### Mean nearest-neighbour distance and transverse speed of sound of crystals of three elements

What the table holds is the mean nearest-neighbour distance and transverse speed of sound of 10 crystals of three elements, and every value comes from an LDA calculation run in GPAW.

| crystal | structure | mean nearest-neighbour distance (Å) | transverse speed of sound (km/s) |
|---|---|---|---|
| Pb2SeS | P4/mmm | 2.9692 | 2.0 |
| BaAgAs | P-6m2 | 2.8666 | 2.2 |
| Ca3PCl3 | Pm-3m | 2.7700 | 3.5 |
| ScPdSb | half-Heusler | 2.6971 | 2.7 |
| GaTlSe2 | I4/mcm | 2.6109 | 1.6 |
| Zn2TeSe | P3m1 | 2.4564 | 2.2 |
| CsSbO3 | cubic perovskite | 2.2086 | 3.7 |
| Li3HF2 | C2/c | 1.9736 | 5.0 |
| Li6H5F | C2/m | 1.9705 | 6.3 |
| TiSiO4 | Cmmm | 1.8157 | 5.9 |

There's a trend here: go to a higher transverse speed of sound and the mean nearest-neighbour distance tends to be smaller. Take BaAgAs and GaTlSe2, though. The transverse speed of sound of BaAgAs is higher, 2.2 km/s to 1.6 km/s, but its mean nearest-neighbour distance, at 2.8666 Å, is larger than the 2.6109 Å of GaTlSe2. Look also at Ca3PCl3 and Zn2TeSe. With 3.5 km/s against 2.2 km/s, Ca3PCl3 has the higher transverse speed of sound, but its mean nearest-neighbour distance of 2.7700 Å is larger than the 2.4564 Å of Zn2TeSe, so this pair breaks the tendency as well. Of all the crystals here, Pb2SeS gives the largest mean nearest-neighbour distance, 2.9692 Å, and TiSiO4 the smallest mean nearest-neighbour distance, 1.8157 Å.